Each row holds one of 6 crystals that contain hafnium. The columns give band gap and Poisson's ratio. The values come from calculations with PBE in VASP.

| crystal | structure | band gap (eV) | Poisson's ratio |
|---|---|---|---|
| HfO2 | Pca2_1 | 4.35 | 0.27 |
| RbKHfCl6 | F-43m | 4.14 | 0.28 |
| HfSiN2 | P4/mmm | 0.00 | 0.35 |
| HfO2 | fluorite | 3.80 | 0.30 |
| HfSi2SnO8 | I-4m2 | 2.65 | 0.29 |
| HfPtGe | half-Heusler | 1.08 | 0.32 |

Where the band gap is larger, the Poisson's ratio is usually lower. Compare HfO2 (fluorite) with HfSi2SnO8. The band gap of HfO2 (fluorite) is larger: 3.80 eV against 2.65 eV. The Poisson's ratio of HfO2 (fluorite) is higher: 0.30 against 0.29. Averaged over the 3 crystals that contain oxygen, the band gap is 3.60 eV. Averaged over the others, it is 1.74 eV.